For 14 crystals of space group P-1 that contain silicon I have computed the Debye temperature, lattice parameter a and longitudinal speed of sound with MACE-MPA-0, using MACE. The results are collected in the table below. Calculations of this kind do not show whether all of these crystals can be made, and some of them exist only on paper.

| crystal | elastic Debye temperature (K) | a (Å) | longitudinal speed of sound (km/s) |
|---|---|---|---|
| TiSi2GeO8 | 919.1 | 4.39 | 9.8 |
| HfSi2GeO8 | 743.0 | 4.44 | 8.2 |
| Si2GeSnO8 | 804.3 | 4.48 | 8.8 |
| ZrSi2GeO8 | 804.7 | 4.48 | 9.0 |
| Cr2WMoSi8 | 704.1 | 4.49 | 8.3 |
| HfSiGe2O8 | 673.1 | 4.51 | 7.6 |
| SiGe2SnO8 | 721.1 | 4.53 | 8.1 |
| HfSi2SnO8 | 669.2 | 4.58 | 7.7 |
| HfSiGeSnO8 | 618.9 | 4.61 | 7.3 |
| ZrTiSiSnO8 | 674.8 | 4.68 | 8.2 |
| TiSiSn2O8 | 663.1 | 4.69 | 7.8 |
| HfSiSn2O8 | 579.4 | 4.97 | 7.1 |
| Hf2SiSnO8 | 509.2 | 4.97 | 6.5 |
| Cs2Na2SiO4 | 194.3 | 6.13 | 3.4 |

There is a tendency, though not a strict one, for the Debye temperature to decrease as the lattice parameter a increases. I note an exception in ZrTiSiSnO8 and HfSi2SnO8. Although ZrTiSiSnO8 has a larger lattice parameter a (4.68 Å) than HfSi2SnO8 (4.58 Å), its Debye temperature of 674.8 K is higher than the 669.2 K found for HfSi2SnO8. If I take only the 7 crystals that contain germanium, the mean lattice parameter a comes to 4.49 Å. The remaining crystals give a mean of 4.93 Å.